Listed below are 13 oxygen vacancies with their defect formation energy and maximum shift of a host atom, as obtained from PBE calculations in VASP.

```
crystal    crystal structure                                      defect  defect formation energy (eV)  max. shift of a host atom (Å)
Zr3HfO8                 Immm   O vacancy (site 1 of 3), cell of 23 atoms                          6.76                          0.059
Li2TaNbO6               Amm2  O vacancy (next to 1 Nb), cell of 29 atoms                          5.32                          0.654
Mg5Zn3O8                C2/m   O vacancy (site 3 of 4), cell of 31 atoms                          4.66                          0.288
SiGe3O8                 Immm   O vacancy (site 2 of 3), cell of 35 atoms                          4.29                          0.675
MgZn5O6                 P3m1   O vacancy (site 4 of 6), cell of 35 atoms                          3.70                          0.261
Sr2CuO3                 Immm  O vacancy (next to 1 Cu), cell of 29 atoms                          3.59                          0.210
CsLiH4SO5                 Cm   O vacancy (site 1 of 4), cell of 23 atoms                          3.56                          0.686
Zn5CdO6                 Pmm2   O vacancy (site 1 of 4), cell of 23 atoms                          3.23                          0.441
W3MoO12                 Pmm2   O vacancy (site 1 of 5), cell of 31 atoms                          3.05                          0.433
SiGeO4                  P2_1   O vacancy (site 4 of 4), cell of 23 atoms                          3.00                          0.388
ZnGaTlO4                 R3m  O vacancy (next to 1 Ga), cell of 27 atoms                          2.38                          0.469
Li2O            antifluorite                 O vacancy, cell of 47 atoms                          1.09                          0.076
MgO                 wurtzite                 O vacancy, cell of 35 atoms                          0.84                          0.039
```

Across the table, the maximum shift of a host atom ranges from 0.039 Å for the O vacancy in MgO to 0.686 Å for the O vacancy in CsLiH4SO5. Sorting the entries by defect formation energy does not bring the maximum shift of a host atom into any clear order.